**Results for the distance to the site's neighbours and density of states near the Fermi level of point defects in crystals that contain chromium**

Calculations with r2SCAN in VASP gave the distance to the site's neighbours and density of states near the Fermi level for 18 point defects in crystals that contain chromium, which are tabulated below.

| crystal | crystal structure | defect | mean distance to neighbours (Å) | DOS within 0.4 eV of the Fermi level (states/eV per atom) |
|---|---|---|---|---|
| Cr3Ir | Pm-3n | 25% Co | 2.47 | 1.242 |
| Nb2CrCo3 | P6_3/mmc | 25% Zn | 2.42 | 1.126 |
| TaCr2 | cubic Laves | Mn-doped, cell of 24 atoms | 2.43 | 1.025 |
| NbCr2 | cubic Laves | Zr-doped, cell of 24 atoms | 2.92 | 0.961 |
| Cr2GaC | P6_3/mmc | 12.5% N | 1.95 | 0.870 |
| Cr3Ge2 | P-6m2 | Si-doped, cell of 30 atoms | 2.29 | 0.714 |
| LiCrRu2 | Heusler | Ni-doped, cell of 32 atoms | 2.49 | 0.671 |
| Cr3Si | Pm-3n | In-doped, cell of 32 atoms | 2.62 | 0.668 |
| TiCr3Al2C2 | P3m1 | 16.7% Nb | 2.17 | 0.634 |
| Cr | bcc | 12.5% Ti | 2.48 | 0.630 |
| TiCr2 | cubic Laves | V-doped, cell of 24 atoms | 2.83 | 0.581 |
| CrMoC2 | P6_3/mmc | 25% Co | 2.02 | 0.556 |
| Cr2Se3 | R-3 | 25% Co | 2.47 | 0.425 |
| Ti3CrN4 | P4/mmm | B-doped, cell of 32 atoms | 2.13 | 0.353 |
| TiCrB4 | P6/mmm | 25% C | 1.69 | 0.300 |
| CrB4 | Pnnm | 12.5% S | 2.03 | 0.292 |
| MgCr5Se8 | F-43m | V-doped, cell of 28 atoms | 2.46 | 0.250 |
| CrCuSe2 | R3m | 14.3% Co | 2.45 | 0.195 |

The density of states near the Fermi level and the distance to the site's neighbours did not follow each other in any evident way.